### A table of defect formation energy and maximum shift of a host atom for molybdenum vacancies

We calculated the defect formation energy and maximum shift of a host atom of 11 molybdenum vacancies with PBEsol, using the unnamed plane-wave code, and list them in the table.

```
crystal     crystal structure                                                                 defect  defect formation energy (eV)  max. shift of a host atom (Å)
W3Mo2N5                    Cm                             Mo vacancy (site 1 of 2), cell of 29 atoms                         -1.10                          0.109
MoN                    P6_3mc                             Mo vacancy (site 1 of 2), cell of 31 atoms                          0.21                          0.125
GaMo4S8                 F-43m                                           Mo vacancy, cell of 25 atoms                          2.93                          0.178
V5Mo                    P-3m1                                           Mo vacancy, cell of 35 atoms                          3.08                          0.142
Al8NiCuMo2             P4/mmm                   Mo vacancy (next to 8 Al and 2 Ni), cell of 23 atoms                          3.10                          0.056
CrMoCN                  P-6m2                                           Mo vacancy, cell of 31 atoms                          3.15                          0.060
ZrMo2                I4_1/amd  Mo vacancy, −0.8% biaxial strain in the (001) plane, cell of 23 atoms                          3.32                          0.113
ZrHf3Mo8                  R3m                             Mo vacancy (site 2 of 4), cell of 35 atoms                          3.33                          0.105
Mo4Te4SeS3                  –             Mo vacancy (next to 3 S and 3 Te), sheet, cell of 35 atoms                          4.95                          0.092
WMoSe4                      –                                    Mo vacancy, sheet, cell of 35 atoms                          6.09                          0.056
MoO3                   P2_1/c                             Mo vacancy (site 1 of 2), cell of 31 atoms                         10.33                          1.470
```

Sorting the crystals by defect formation energy leaves their maximum shift of a host atom without any recognisable pattern.

All defects considered here are neutral, with energies given for atoms exchanged with the pure elements.